# Crystals of space group P3m1: band gaps

Here are band gaps for 9 crystals of space group P3m1. The calculations used B3LYP and were carried out in VASP. Geometries were taken from a PBE relaxation done beforehand. The mean atomic mass is not a result of the calculations. It follows from the formula.

```
crystal      mean atomic mass (u)  band gap (eV)
GaIn5N6                     60.66            1.1
AlGaInAs3                   72.72            0.9
Zn3TeSeS                    72.46            1.6
CdZnS2                      60.48            2.7
Y2Sc3AlN6                   35.31            3.0
Al8Sb3As3P2                 54.24            1.3
ZnSiN2                      30.37            2.3
Sc3AlIn2N6                  39.63            3.0
MgCdS2                      50.21            3.3
```

The band gap ranges from 0.9 eV for AlGaInAs3 to 3.3 eV for MgCdS2. Where the band gap is larger, the mean atomic mass is usually lower. MgCdS2 and ZnSiN2 run against this tendency. The band gap of MgCdS2 is larger, at 3.3 eV against 2.3 eV. Yet its mean atomic mass is higher, at 50.21 u against 30.37 u.